Calculated gap between filled and empty levels and change in volume per atom of selenium-doped crystals that contain fluorine

The gap between filled and empty levels and change in volume per atom of 6 selenium-doped crystals that contain fluorine are listed in the table below. All values were calculated with PBEsol in GPAW.

| crystal | crystal structure | defect | gap between filled and empty levels (eV) | change in volume (%) |
|---|---|---|---|---|
| KIF4 | I4/mcm | Se-doped, cell of 24 atoms | 1.05 | -2.10 |
| CsBrF4 | Immm | Se-doped, cell of 24 atoms | 1.05 | -0.29 |
| Ba2BrClF2 | P4mm | Se-doped, cell of 24 atoms | 0.20 | 1.27 |
| SrClF | P4/nmm | Se-doped, cell of 24 atoms | 0.24 | 1.69 |
| PH4F | P6_3mc | Se-doped, cell of 36 atoms | 0.00 | 7.58 |
| SrF2 | fluorite | Se-doped, cell of 24 atoms | 0.00 | 7.94 |

Across the table, a larger change in volume per atom mostly coincides with a smaller gap between filled and empty levels. An exception to this tendency is provided by Se-doped SrClF and Se-doped Ba2BrClF2: Se-doped SrClF has the larger change in volume per atom of the two (1.69 % against 1.27 %), yet its gap between filled and empty levels (0.24 eV) is larger than that of Se-doped Ba2BrClF2 (0.20 eV).